## Volume per atom and density of crystals of three elements

We calculated the volume per atom and density of 14 crystals of three elements with MS2, using GPAW 26.7.0, and the results are collected in the following table. The values of the mean atomic mass derive from the formula of each crystal, not from the calculations.

```
crystal                    volume per atom (Å³)  density (g/cm³)  mean atomic mass (u)
CsKCl2 (R-3m)                             36.56             2.76                  60.7
GaInSb2 (P3m1)                            31.43             5.65                 107.0
Sn3Te2Se (P-3m1)                          29.36             6.51                 115.1
Pb2SeS (R-3m)                             27.42             7.96                 131.4
MgCdTe2 (P-3m1)                           26.70             6.09                  98.0
Cd3Te2Se (P-3m1)                          25.45             7.30                 111.9
CdGeAs2 (I-42d)                           25.00             5.56                  83.7
Ge2TeSe (R-3m)                            23.47             6.22                  88.0
SbHF2 (P4/mmm)                            19.46             3.43                  40.2
SrPbO3 (cubic perovskite)                 15.14             7.52                  68.6
ScInN2 (P3m1)                             14.90             5.23                  46.9
TiNi2Sn (Heusler)                         13.78             8.55                  71.0
Ti3CN2 (P-3m1)                             9.70             5.24                  30.6
LiBC (P6_3/mmc)                            7.61             2.16                   9.9
```

In general, a higher mean atomic mass is accompanied by a higher density. One departure from the trend involves GaInSb2 and SrPbO3: GaInSb2 has the higher mean atomic mass of the two (107.0 u versus 68.6 u) but the lower density (5.65 g/cm³ versus 7.52 g/cm³). Although the atoms of GaInSb2 are heavier, it is the less dense of the two because they take up more room, with a volume per atom of 31.43 Å³ against 15.14 Å³ for SrPbO3. Since density is the mean atomic mass divided by the volume per atom, this accounts for the difference entirely. The trend is also broken by Sn3Te2Se relative to TiNi2Sn: despite a higher mean atomic mass (115.1 u versus 71.0 u), Sn3Te2Se shows a density of 6.51 g/cm³, which is lower than the 8.55 g/cm³ of TiNi2Sn. Heavier atoms would by themselves raise the density of Sn3Te2Se. However, its volume per atom of 29.36 Å³, compared with 13.78 Å³ for TiNi2Sn, more than compensates, and as density is the mean atomic mass divided by the volume per atom, Sn3Te2Se ends up the less dense crystal. The highest density in the table is that of TiNi2Sn, at 8.55 g/cm³, whereas LiBC, at 2.16 g/cm³, has the lowest.